Listed below are 10 crystals of space group R3m with their elastic constant C12, longitudinal speed of sound and mean nearest-neighbour distance, as calculated with PET-MAD-S 1.6 in UPET 0.3.1.

```
crystal,C12 (GPa),longitudinal speed of sound (km/s),mean nearest-neighbour distance (Å)
ZnCdAsI,35.85,2.974,2.5291
MgHgTeSe,33.07,3.258,2.7004
BaHfBiP,18.83,3.621,2.9030
In5Sb3As2,32.15,3.679,2.7149
SiGeSn2,31.31,4.027,2.5957
Zn4CdSe2S3,48.46,4.600,2.3851
Mg4CdSe2S3,44.42,5.009,2.4911
InBP2,44.55,5.998,2.1268
Ti4WC2N3,148.93,7.811,2.1236
Zr2Si3GeN8,190.15,8.196,1.9120
```

A larger mean nearest-neighbour distance mostly went together with a lower longitudinal speed of sound. Not every crystal followed this tendency. In5Sb3As2, with a mean nearest-neighbour distance of 2.7149 Å, had a larger mean nearest-neighbour distance than ZnCdAsI (2.5291 Å), yet its longitudinal speed of sound of 3.679 km/s was higher than the 2.974 km/s of ZnCdAsI. Zr2Si3GeN8 showed the highest longitudinal speed of sound in the table (8.196 km/s), while the lowest longitudinal speed of sound, 2.974 km/s, was found for ZnCdAsI.